Energy above the bulk, electron affinity, ionisation energy and layer spacing for a set of sheets that contain oxygen

For 9 sheets that contain oxygen I computed the energy above the bulk, electron affinity, ionisation energy and layer spacing with rVV10 in the unnamed plane-wave code, and the results are collected in the table below.

| crystal | form | energy above the bulk (J/m²) | electron affinity (eV) | ionisation energy (eV) | layer spacing (Å) |
|---|---|---|---|---|---|
| MgMn2O8 | 3 layers | 0.3 | 6.9 | 8.5 | 5.735 |
| AgNO2 | 3 layers | 0.6 | 5.8 | 6.6 | 3.437 |
| AuHO2 | 2 layers | 0.5 | 5.3 | 6.7 | 3.374 |
| NbBr2O | 2 layers | 0.3 | 5.0 | 5.8 | 6.713 |
| ZnWO4 | 2 layers | 0.4 | 4.5 | 7.7 | 6.368 |
| Tl2O | 2 layers | 0.4 | 4.0 | 4.9 | 6.413 |
| SnO | 2 layers | 0.4 | 3.2 | 5.3 | 5.957 |
| MnFeH4O4 | 2 layers | 0.6 | 1.9 | 1.9 | 4.601 |
| MgH2O2 | 2 layers | 0.6 | 1.2 | 4.6 | 4.688 |

Crystals with a higher ionisation energy tend to have a larger electron affinity as well, though the trend is not strict. This does not hold for ZnWO4 and AgNO2: the ionisation energy of ZnWO4 is higher (7.7 eV compared with 6.6 eV), but its electron affinity is smaller, 4.5 eV against 5.8 eV.